This brief collects calculated values of mean nearest-neighbour distance and surface energy for 8 films that contain germanium. All calculations were done with MACE-MPA-0 in MACE.

| crystal | crystal structure | film | mean nearest-neighbour distance (Å) | surface energy (J/m²) |
|---|---|---|---|---|
| BaMgGe(100) | P4/nmm | 6.9 Å | 3.00 | 0.691 |
| TiRuGe(001) | P4/nmm | 12.1 Å | 2.59 | 1.183 |
| Al4GeO8(001) | C2/m | 22.8 Å | 1.81 | 1.266 |
| IrGe(001) | Pnma | 6.3 Å | 2.48 | 1.336 |
| TiSiGe(001) | C2/c | 4.4 Å | 2.58 | 1.467 |
| PdRuGe2(010) | Pmn2_1 | 5.8 Å | 2.50 | 1.530 |
| Ni4SiGe(100) | Pmn2_1 | 3.7 Å | 2.40 | 1.729 |
| Ge2SiN4(010) | P2_1/m | 4.5 Å | 1.74 | 1.971 |

As a rule, the surface energy is lower where the mean nearest-neighbour distance is larger, though the trend is not strict. The trend does not hold for PdRuGe2(010) and Al4GeO8(001). Although PdRuGe2(010) has a larger mean nearest-neighbour distance (2.50 Å versus 1.81 Å), its surface energy is higher, at 1.530 J/m² compared with 1.266 J/m². The 3 crystals that contain silicon have a mean surface energy of 1.722 J/m², while the others have a mean of 1.201 J/m². Of all entries, BaMgGe(100) shows the lowest surface energy, 0.691 J/m², while Ge2SiN4(010) shows the highest, 1.971 J/m².